For 12 crystals that contain silicon, we calculate the maximum zone-centre phonon frequency without LO shift and formation energy with PET-OMat-S, running the calculations in UPET, and collect the results in the table below.

| crystal | structure | max. phonon at Γ, no LO shift (cm⁻¹) | formation energy (eV/atom) |
|---|---|---|---|
| LaSi | Cmcm | 287.87 | −0.7373 |
| Pd5PtSi3 | Amm2 | 367.30 | −0.7049 |
| Ni3Pt3Si2Ge | P-6 | 367.70 | −0.5490 |
| HfIrSi2 | Pmn2_1 | 370.64 | −0.6596 |
| HfTa2Si4Ge2 | C222 | 380.60 | −0.3934 |
| CoNiSi4 | P4/mmm | 381.30 | −0.4308 |
| Pt2Ir2Si3Ge | Pm | 405.70 | −0.6382 |
| NiPtIr3Si5 | P4mm | 411.55 | −0.2769 |
| Si4Ge5Pb | Cm | 445.00 | 0.1128 |
| Nb3Ir3Si2GeSn | Pm | 449.93 | −0.3503 |
| BaScSiH | P-6m2 | 745.66 | −0.4397 |
| Si3Sn3C2 | P3m1 | 799.33 | 0.2596 |

The highest maximum zone-centre phonon frequency without LO shift belongs to Si3Sn3C2 (799.33 cm⁻¹) and the lowest to LaSi (287.87 cm⁻¹). Where the maximum zone-centre phonon frequency without LO shift is higher, the formation energy tends to be higher too. With a maximum zone-centre phonon frequency without LO shift of 745.66 cm⁻¹, BaScSiH outranks NiPtIr3Si5 at 411.55 cm⁻¹. Its formation energy, however, comes out lower: −0.4397 eV/atom for BaScSiH against −0.2769 eV/atom for NiPtIr3Si5. With a maximum zone-centre phonon frequency without LO shift of 445.00 cm⁻¹ against 449.93 cm⁻¹, Si4Ge5Pb and Nb3Ir3Si2GeSn look alike, yet their formation energies differ clearly: 0.1128 eV/atom for Si4Ge5Pb, −0.3503 eV/atom for Nb3Ir3Si2GeSn.